Crystals of three elements, calculated density, shear modulus and volume per atom

Calculated values (PET-OMAD-S, UPET 0.3.1) of the density, shear modulus and volume per atom are listed for 10 crystals of three elements.

| crystal | density (g/cm³) | shear modulus (GPa) | volume per atom (Å³) |
|---|---|---|---|
| Ta2Al5Ag (P4/mmm) | 7.8 | 73 | 16.05 |
| SiSn2Pb5 (R3m) | 7.4 | 12 | 36.72 |
| GeSn3Pb3 (Cm) | 7.0 | 14 | 35.54 |
| Zr4C3N (Pm-3m) | 6.9 | 154 | 12.46 |
| Hf3Si3N8 (P31c) | 6.5 | 38 | 13.27 |
| Zn2CdO3 (I-4m2) | 6.2 | 29 | 13.10 |
| GeSn14C (F-43m) | 5.8 | 17 | 31.02 |
| La4P3S (Pm-3m) | 5.4 | 24 | 26.39 |
| TiNb2Si6 (C222) | 5.2 | 112 | 14.22 |
| Si8GeSn3 (Cm) | 3.9 | 37 | 23.41 |

Zr4C3N has the highest shear modulus in the table, 154 GPa, and SiSn2Pb5 the lowest, 12 GPa. Crystals with a higher shear modulus mostly have a smaller volume per atom. An exception: the shear modulus of Ta2Al5Ag is higher than that of Zn2CdO3 (73 GPa against 29 GPa), but its volume per atom is larger (16.05 Å³ against 13.10 Å³). Of the crystals, 4 contain tin. Their mean shear modulus is 20 GPa, against 72 GPa for the others.